The table below lists the distance to the site's neighbours, change in volume per atom and substitution energy of 6 mercury-doped crystals that contain sulfur, calculated with PBEsol in Quantum ESPRESSO 7.5.

```
crystal     crystal structure                      defect  mean distance to neighbours (Å)  change in volume (%)  substitution energy (eV)
ScAl2InS6                  R3  Hg-doped, cell of 40 atoms                            2.848                  1.75                      3.68
AlInS3                    R32  Hg-doped, cell of 30 atoms                            2.862                  2.15                      3.47
In2S3                    R-3c  Hg-doped, cell of 30 atoms                            2.684                  0.30                      2.34
BPS4                      I-4  Hg-doped, cell of 30 atoms                            2.463                  5.45                      2.25
Cu2ZnSnS4               I-42m  Hg-doped, cell of 32 atoms                            2.525                  1.82                      1.32
Zn2Cd2SeS3               P3m1  Hg-doped, cell of 32 atoms                            2.549                  1.68                      1.14
```

The substitution energy ranges from 1.14 eV for Hg-doped Zn2Cd2SeS3 to 3.68 eV for Hg-doped ScAl2InS6. As the substitution energy becomes higher, the distance to the site's neighbours mostly becomes larger too, with some exceptions. Compare Hg-doped BPS4 with Hg-doped Zn2Cd2SeS3: Hg-doped BPS4 has the higher substitution energy (2.25 eV against 1.14 eV) but the smaller distance to the site's neighbours (2.463 Å against 2.549 Å).

The defects considered here carry no charge. Their energies are given for atoms exchanged with the pure elements.